# Calculated formation energies of crystals of space group I4/mmm

For 13 crystals of space group I4/mmm, the table gives the formation energies as calculated with PBEsol in VASP. Unlike the other columns, the mean atomic mass is fixed by the chemical formula.

\begin{tabular}{lrr}
\hline
crystal & mean atomic mass (u) & formation energy (eV/atom) \\
\hline
AgPdSn & 111.00 & -0.2877 \\
AlNi7 & 54.73 & -0.2175 \\
Ba2Hf2S5O & 80.79 & -2.1134 \\
YSc4N5 & 33.88 & -2.0024 \\
Ba2PdPbO4 & 81.53 & -1.7960 \\
Zr4Bi4C & 134.76 & 0.2683 \\
Hg5Te3S2 & 144.99 & -0.0189 \\
Zn2Cd3O5 & 54.80 & -1.1505 \\
Na2PtH4 & 35.01 & -0.3771 \\
LuMn4Al8 & 46.97 & -0.3562 \\
ZnGe2H6 & 24.08 & 0.4703 \\
Sr3SeO2 & 62.30 & -2.3051 \\
Ga3Au & 101.53 & -0.0331 \\
\hline
\end{tabular}

The mean atomic mass does not follow the formation energy in any evident way in this table. Averaged over the 4 crystals that contain oxygen, the formation energy is -1.8413 eV/atom. Averaged over the others, it is -0.2838 eV/atom.